## Distance to the site's neighbours and substitution energy of aluminium-doped crystals

The table covers 8 aluminium-doped crystals. Each row gives distance to the site's neighbours and substitution energy as calculated with LDA, using the unnamed plane-wave code.

\begin{tabular}{lrrrr}
\hline
crystal & crystal structure & defect & mean distance to neighbours (Å) & substitution energy (eV) \\
\hline
Mg5CdTe6 & C2 & Al-doped, cell of 36 atoms & 2.8568 & 1.313 \\
PtSn2 & fluorite & Al-doped, cell of 24 atoms & 2.6660 & -0.593 \\
Si7Ge3 & Cm & Al-doped, cell of 30 atoms & 2.4169 & 0.775 \\
FeCoNi2B4 & Pm & Al-doped, cell of 32 atoms & 2.1861 & 1.859 \\
Si3Ge3N8 & Imm2 & Al-doped, cell of 28 atoms & 1.8613 & -0.738 \\
Sc3In2N5 & R-3m & Al-doped, cell of 30 atoms & 2.1333 & -2.590 \\
MnPt3 & Cu3Au type & Al-doped, cell of 32 atoms & 2.7194 & -1.953 \\
VZn3 & Cu3Au type & Al-doped, cell of 32 atoms & 2.6378 & -0.528 \\
\hline
\end{tabular}

The distance to the site's neighbours ranges from 1.8613 Å for Al-doped Si3Ge3N8 up to 2.8568 Å for Al-doped Mg5CdTe6. Here the substitution energy and the distance to the site's neighbours seem unrelated, at least in any way the table makes clear. I treat the defects as neutral and take their energies for atoms exchanged with the pure elements.